**Crystals that contain fluorine: minimum direct gap and effective electron mass**

The table lists minimum direct gap and effective electron mass for 6 crystals that contain fluorine, calculated with PW91 in FLEUR. All structures had been relaxed with PBE before these calculations.

| crystal | minimum direct gap (eV) | electron mass (mₑ) |
|---|---|---|
| CsNaF2 (R-3m) | 5.53 | 0.444 |
| CsAuF2 (R-3m) | 0.43 | 0.545 |
| Ba2NF (P-3m1) | 1.66 | 0.695 |
| CsAgF2 (R-3m) | 2.04 | 0.473 |
| CdF2 (rutile) | 2.91 | 0.435 |
| CsCuF2 (R-3m) | 0.48 | 0.525 |

Crystals with a larger effective electron mass mostly have a smaller minimum direct gap. One exception is CsNaF2 compared with CdF2: its effective electron mass is larger (0.444 mₑ against 0.435 mₑ), but its minimum direct gap is larger (5.53 eV against 2.91 eV). Down the group, the minimum direct gap does not change in one direction: CsCuF2 0.48 eV, CsAgF2 2.04 eV, CsAuF2 0.43 eV. The largest minimum direct gap is found for CsNaF2 and the smallest minimum direct gap for CsAuF2, at 5.53 eV and 0.43 eV.